Progress table: band gap and effective hole mass of crystals of space group Pnma

The table below lists the band gap and effective hole mass I have calculated so far for 9 crystals of space group Pnma, using rev-vdW-DF2 in Quantum ESPRESSO. I list the mean atomic mass for reference. It comes from the chemical formula, not from the calculations.

```
crystal	mean atomic mass (u)	band gap (eV)	hole mass (mₑ)
Y2Se3	83	0.36	0.5
Sn2S3	67	0.47	0.7
P2S3	32	0.75	0.6
MgGeO2	32	1.31	1.0
GeO	44	1.44	0.5
BiSCl	92	1.74	0.8
SnI2	124	1.80	1.0
SnCl2	63	3.07	1.4
CO2	15	6.44	3.9
```

Of the crystals in the table, CO2 has the largest band gap (6.44 eV) and Y2Se3 the smallest band gap (0.36 eV). On the whole, a larger effective hole mass is mostly found in the crystals whose band gap is larger. The trend does not hold for GeO and Sn2S3. Although the band gap of GeO is larger (1.44 eV compared with 0.47 eV), its effective hole mass of 0.5 mₑ is smaller than the 0.7 mₑ of Sn2S3.